A survey of gap between filled and empty levels, outward shift of the neighbours and maximum shift of a host atom in point defects in crystals that contain germanium

What follows is a table of 8 point defects in crystals that contain germanium, each given with its gap between filled and empty levels, outward shift of the neighbours and maximum shift of a host atom. None of these figures was measured: they come from calculations with PBEsol, carried out in GPAW 26.7.0.

```
crystal	crystal structure	defect	gap between filled and empty levels (eV)	mean outward shift of neighbours (Å)	max. shift of a host atom (Å)
Si5GeSn2	Cmm2	Si-on-Sn antisite, cell of 32 atoms	0.19	-0.172	0.17
SiGe2	Imma	Ge-on-Si antisite, cell of 30 atoms	0.36	0.041	0.04
Si2Ge	Pm	Si vacancy (site 1 of 8), cell of 23 atoms	0.00	-0.144	0.49
Si9Ge	I-4m2	Ge-on-Si antisite (site 4 of 5), cell of 50 atoms	0.39	0.039	0.04
SiGe7	R3m	Ge vacancy (site 4 of 7), cell of 31 atoms	0.00	-0.343	0.45
Ge7Sn	P3m1	Sn-on-Ge antisite (site 2 of 7), cell of 32 atoms	0.00	0.110	0.16
SiGe2Sn	P-4m2	Sn vacancy, cell of 31 atoms	0.00	-0.428	0.58
Ge3Sn3TeSe5	P3m1	Ge-on-Sn antisite (site 2 of 3), cell of 36 atoms	0.22	-0.103	0.13
```

Where the gap between filled and empty levels is larger, the maximum shift of a host atom is generally smaller. The trend fails for the Si-on-Sn antisite in Si5GeSn2 against the Sn-on-Ge antisite in Ge7Sn: the Si-on-Sn antisite in Si5GeSn2 leads in gap between filled and empty levels (0.19 eV against 0.00 eV), but its maximum shift of a host atom is larger (0.17 Å against 0.16 Å).